**Crystals of three elements: elastic constant C11 and mean nearest-neighbour distance**

For 9 crystals of three elements, the elastic constant C11 and mean nearest-neighbour distance were calculated with LDA, using VASP 6.6.1. The results are given in the following table.

```
crystal          structure  C11 (GPa)  mean nearest-neighbour distance (Å)
Rb2PdC2              P-3m1         41                                 2.12
Mg3ZnSe4              P3m1         80                                 2.49
Ag3AuS2                R32        101                                 2.32
MgNiSb        half-Heusler        172                                 2.58
YGaN2                 P3m1        198                                 2.00
SrCdO2                R-3m        200                                 2.40
HfPtGe        half-Heusler        238                                 2.63
NaMoC3    cubic perovskite        387                                 2.20
LiIr2Si            Heusler        484                                 2.49
```

The elastic constant C11 did not follow the mean nearest-neighbour distance in any recognizable way among these crystals.